The minimum direct gap, ionisation energy and electron affinity of films with (001) faces that contain oxygen

The table below lists the calculated minimum direct gap, ionisation energy and electron affinity of 17 films with (001) faces that contain oxygen. All values were obtained with PBE0@PBE in GPAW 26.7.0. The atomic positions and cell shapes come from a prior relaxation at the PBEsol level.

```
crystal         crystal structure                    film  minimum direct gap (eV)  ionisation energy (eV)  electron affinity (eV)
Zr3Se2O4(001)                   –  8 Å, Se at the surface                    2.978                   6.720                   4.152
Hf2Sn3O10(001)                  –  8 Å, Hf at the surface                    4.103                   6.794                   2.705
Al4GeO8(001)                 C2/m                   7.6 Å                    4.406                   8.343                   3.940
HfSO(001)                   P2_13                   5.6 Å                    4.590                   6.721                   2.263
Ba2HfO4(001)               I4/mmm                   6.7 Å                    4.703                   5.255                   0.646
YNbO4(001)                   P2_1                  15.8 Å                    4.738                   5.121                   0.615
GeO2(001)                P4_12_12                   9.0 Å                    4.812                   9.885                   5.076
MgZnO2(001)              I4_1/amd                   8.5 Å                    5.107                   6.282                   2.433
LiNbO3(001)                  C2/c                  19.6 Å                    5.186                   7.835                   2.649
WPbO4(001)                 I4_1/a                  14.9 Å                    5.195                   8.228                   3.174
SiGeO4(001)                P2_1/c                   9.3 Å                    5.270                   8.932                   3.662
ZrHfO4(001)                  P2_1                   5.2 Å                    5.308                   6.169                   1.044
Al2O3(001)                   C2/m                  21.9 Å                    5.368                   8.335                   2.967
Al2Ge2O7(001)                C2/c                  13.7 Å                    6.085                   9.664                   3.579
SiO2(001)                       –   9 Å, O at the surface                    6.364                   9.867                   3.535
RbSO2F(001)                P2_1/m                  20.4 Å                    6.472                   7.736                   1.298
TaAlO4(001)                  C2/m                   6.2 Å                    7.016                   8.481                   1.510
```

Of all the entries, GeO2(001) shows the largest electron affinity and YNbO4(001) the smallest: 5.076 eV against 0.615 eV. Broadly speaking, ionisation energy and electron affinity increase together in this table. The trend fails for TaAlO4(001) against Zr3Se2O4(001): TaAlO4(001) leads in ionisation energy (8.481 eV against 6.720 eV), but its electron affinity is smaller (1.510 eV against 4.152 eV). A close match in ionisation energy does not guarantee a close match in electron affinity. Zr3Se2O4(001) and HfSO(001) lie at 6.720 eV and 6.721 eV in the one, yet at 4.152 eV and 2.263 eV in the other. Those 4 crystals that contain germanium average 4.064 eV in electron affinity, while the remaining ones average 2.230 eV.